### Calculated mean nearest-neighbour distance, shear modulus, elastic constant C11 and bulk modulus across crystals of three elements

This table gives the mean nearest-neighbour distance, shear modulus, elastic constant C11 and bulk modulus of 13 crystals of three elements. Every value was computed with PBEsol+D3 using SIESTA.

```json
[
  {"crystal": "As2Te2Se", "structure": "R-3m", "mean nearest-neighbour distance (Å)": 2.823, "shear modulus (GPa)": 33.45, "C11 (GPa)": 114.4, "bulk modulus (GPa)": 54.3},
  {"crystal": "ZnCdTe2", "structure": "R3m", "mean nearest-neighbour distance (Å)": 2.675, "shear modulus (GPa)": 17.04, "C11 (GPa)": 77.1, "bulk modulus (GPa)": 51.9},
  {"crystal": "KPbF3", "structure": "cubic perovskite", "mean nearest-neighbour distance (Å)": 2.562, "shear modulus (GPa)": 13.04, "C11 (GPa)": 121.1, "bulk modulus (GPa)": 51.5},
  {"crystal": "Al2TeSe", "structure": "R3m", "mean nearest-neighbour distance (Å)": 2.551, "shear modulus (GPa)": 18.21, "C11 (GPa)": 81.2, "bulk modulus (GPa)": 32.2},
  {"crystal": "ZnGeBr6", "structure": "R3", "mean nearest-neighbour distance (Å)": 2.532, "shear modulus (GPa)": 12.74, "C11 (GPa)": 54.2, "bulk modulus (GPa)": 22.2},
  {"crystal": "In2HgS4", "structure": "I-4", "mean nearest-neighbour distance (Å)": 2.492, "shear modulus (GPa)": 17.15, "C11 (GPa)": 49.9, "bulk modulus (GPa)": 38.9},
  {"crystal": "Zn3Te2S", "structure": "I-4m2", "mean nearest-neighbour distance (Å)": 2.465, "shear modulus (GPa)": 24.09, "C11 (GPa)": 109.3, "bulk modulus (GPa)": 73.1},
  {"crystal": "MgCdS2", "structure": "R3m", "mean nearest-neighbour distance (Å)": 2.461, "shear modulus (GPa)": 16.41, "C11 (GPa)": 91.6, "bulk modulus (GPa)": 62.4},
  {"crystal": "Al2SeS", "structure": "P6_3mc", "mean nearest-neighbour distance (Å)": 2.387, "shear modulus (GPa)": 22.38, "C11 (GPa)": 103.9, "bulk modulus (GPa)": 39.1},
  {"crystal": "LiInO2", "structure": "R-3m", "mean nearest-neighbour distance (Å)": 2.207, "shear modulus (GPa)": 54.77, "C11 (GPa)": 243.7, "bulk modulus (GPa)": 103.0},
  {"crystal": "ZnIn2O4", "structure": "spinel", "mean nearest-neighbour distance (Å)": 2.064, "shear modulus (GPa)": 59.38, "C11 (GPa)": 218.4, "bulk modulus (GPa)": 155.3},
  {"crystal": "CuSbN2", "structure": "I-42d", "mean nearest-neighbour distance (Å)": 2.038, "shear modulus (GPa)": 35.21, "C11 (GPa)": 156.7, "bulk modulus (GPa)": 137.6},
  {"crystal": "Mg2Zn3O5", "structure": "R3m", "mean nearest-neighbour distance (Å)": 1.966, "shear modulus (GPa)": 36.73, "C11 (GPa)": 216.1, "bulk modulus (GPa)": 140.6}
]
```

Across the table, shear modulus mostly increases along with bulk modulus, so a higher bulk modulus tends to mean a higher shear modulus. MgCdS2 and Al2SeS run against this tendency: MgCdS2 has the higher bulk modulus of the two (62.4 GPa against 39.1 GPa), yet its shear modulus is lower (16.41 GPa against 22.38 GPa). Also against the trend: KPbF3 has a higher bulk modulus than Al2TeSe (51.5 GPa vs. 32.2 GPa) but a lower shear modulus (13.04 GPa vs. 18.21 GPa). Values of shear modulus range from 12.74 GPa for ZnGeBr6 up to 59.38 GPa for ZnIn2O4.